The table lists formation energy and bulk modulus for 7 crystals that contain silver. We compute every value with PBEsol, running the unnamed code.

```
crystal                formation energy (eV/atom)  bulk modulus (GPa)
Ba2Ag2SbP (P-6m2)                           −0.76                  51
AgBS2 (I-42d)                               −0.30                 105
Li3Ag3Sn2 (Pmm2)                            −0.29                  62
AlAg (R-3m)                                 −0.08                 104
ZrAg (R-3m)                                  0.06                 104
CuAgPt (half-Heusler)                        0.30                 147
TaAg4 (I4/m)                                 0.32                 150
```

TaAg4 has the highest formation energy in the table, 0.32 eV/atom, and Ba2Ag2SbP has the lowest, −0.76 eV/atom. The table shows a clear tendency. Crystals whose formation energy is higher mostly have a bulk modulus that is higher too. Compare AlAg with AgBS2. With −0.08 eV/atom against −0.30 eV/atom, AlAg has the higher formation energy, yet its bulk modulus of 104 GPa comes out lower than the 105 GPa we find for AgBS2.